Calculated defect formation energy and gap between filled and empty levels of point defects in crystals that contain tellurium

Listed below are the defect formation energy and gap between filled and empty levels of 15 point defects in crystals that contain tellurium, as calculated with r2SCAN in VASP.

```
crystal      crystal structure                                                       defect  defect formation energy (eV)  gap between filled and empty levels (eV)
HgPb3Te3Se                Amm2         Te vacancy (next to 2 Hg and 4 Pb), cell of 31 atoms                           1.7                                      0.00
Mg2Zn4Te5Se               P3m1            Zn-on-Te antisite (site 5 of 5), cell of 36 atoms                           4.1                                      0.00
Pb2TeSe                   P4mm         Pb vacancy (next to 4 Se and 2 Te), cell of 31 atoms                           2.5                                      0.00
Al8Te4SeS3                   –            Al vacancy (site 3 of 4), sheet, cell of 31 atoms                           1.4                                      0.00
YSiTe3                       –                          Si vacancy, sheet, cell of 39 atoms                           3.4                                      0.00
Cd2HgTe2Se                P3m1                          Hg-on-Se antisite, cell of 24 atoms                           3.0                                      0.08
CrSiTe3                      –                   Cr-on-Si antisite, sheet, cell of 30 atoms                           1.0                                      0.24
Ge4Te3Se                    Pm                   Te vacancy (site 2 of 2), cell of 31 atoms                           2.1                                      0.30
Sb4Te3Se3                    –            Te vacancy (site 1 of 3), sheet, cell of 19 atoms                           1.4                                      0.58
GeSb2Te2Se2                  –            Te vacancy (3-fold site), sheet, cell of 27 atoms                           1.4                                      0.64
BiSbTe3                      –  Te vacancy (next to 2 Bi and 1 Sb), sheet, cell of 19 atoms                           1.4                                      0.67
SrGa2Te4                  Cccm                   Te vacancy (site 1 of 2), cell of 27 atoms                           2.1                                      0.74
MgPbTeSe                   R3m                                 Se vacancy, cell of 27 atoms                           2.9                                      0.97
Zn3Te2Se                  P3m1                   Te vacancy (site 3 of 4), cell of 35 atoms                           3.4                                      1.04
Zn5TeSe3S                 Imm2                   Se vacancy (site 2 of 3), cell of 29 atoms                           4.0                                      1.80
```

For the crystals considered here, defect formation energy and gap between filled and empty levels vary largely independently of each other. For the remaining crystals the mean gap between filled and empty levels is 0.35 eV, whereas for the 3 crystals that contain zinc it is 0.95 eV.

The defect energies are stated for neutral defects, with atoms exchanged with the pure elements.